**Calculated outward shift of the neighbours and defect formation energy of aluminium vacancies**

Here are the outward shift of the neighbours and defect formation energy I calculated for 17 aluminium vacancies, using PBEsol as implemented in VASP 6.6.1.

| crystal | crystal structure | defect | mean outward shift of neighbours (Å) | defect formation energy (eV) |
|---|---|---|---|---|
| Al2Ga6AsP7 | P3m1 | Al vacancy (next to 4 P), cell of 47 atoms | -0.222 | 4.79 |
| InAlN2 | P3m1 | Al vacancy, cell of 35 atoms | 0.353 | 8.73 |
| ScAl2 | cubic Laves | Al vacancy, cell of 23 atoms | -0.100 | 1.23 |
| TaNbAl12Mo2 | Pmmm | Al vacancy (site 3 of 6), cell of 31 atoms | -0.057 | 1.31 |
| AlGaInN3 | P3m1 | Al vacancy (site 2 of 2), cell of 35 atoms | 0.362 | 8.81 |
| TaNb2Al12Mo | Pmmm | Al vacancy (site 3 of 6), cell of 31 atoms | -0.056 | 1.89 |
| Al3NiRh2 | P-3m1 | Al vacancy (8-fold site), cell of 35 atoms | -0.003 | 2.43 |
| TiAlCo2 | P4/mmm | Al vacancy, cell of 31 atoms | -0.013 | 2.81 |
| AlAs | I-4m2 | Al vacancy, −1% biaxial strain in the (001) plane, cell of 31 atoms | -0.247 | 4.06 |
| InAlSb2 | P3m1 | Al vacancy, cell of 35 atoms | -0.377 | 2.06 |
| Al4BiAs3 | P3m1 | Al vacancy (site 3 of 4), cell of 31 atoms | -0.461 | 1.46 |
| Al3Ag | Cmmm | Al vacancy (next to 2 Ag and 10 Al), cell of 31 atoms | -0.045 | 0.71 |
| Sc2AlInN4 | P3m1 | Al vacancy, cell of 31 atoms | 0.264 | 8.17 |
| AlInCu2O4 | R-3m | Al vacancy, cell of 31 atoms | 0.218 | 8.90 |
| Al4FeHgS8 | F-43m | Al vacancy, cell of 27 atoms | 0.048 | 5.02 |
| AlBN2 | R3m | Al vacancy, cell of 27 atoms | 0.016 | 7.57 |
| AlGa3Sb4 | Amm2 | Al vacancy, cell of 31 atoms | -0.370 | 2.00 |

- No crystal in the table has an outward shift of the neighbours above that of the Al vacancy in AlGaInN3, which is 0.362 Å, or below that of the Al vacancy in Al4BiAs3, which is -0.461 Å.
- The outward shift of the neighbours follows the defect formation energy fairly well, in the sense that crystals whose defect formation energy is higher mostly have a larger outward shift of the neighbours too.
- The Al vacancy in InAlSb2 and the Al vacancy in Al3Ag go against the trend. With a defect formation energy of 2.06 eV, the Al vacancy in InAlSb2 lies above the Al vacancy in Al3Ag at 0.71 eV, while its outward shift of the neighbours is smaller, at -0.377 Å against -0.045 Å.
- The Al vacancy in AlAs is likewise out of line when set next to the Al vacancy in TaNb2Al12Mo. It has the higher defect formation energy of the two (4.06 eV, against 1.89 eV for the Al vacancy in TaNb2Al12Mo), while its outward shift of the neighbours of -0.247 Å is smaller than the -0.056 Å found for the Al vacancy in TaNb2Al12Mo.
- The 4 crystals that contain nitrogen have a mean outward shift of the neighbours of 0.249 Å, while the others average -0.130 Å.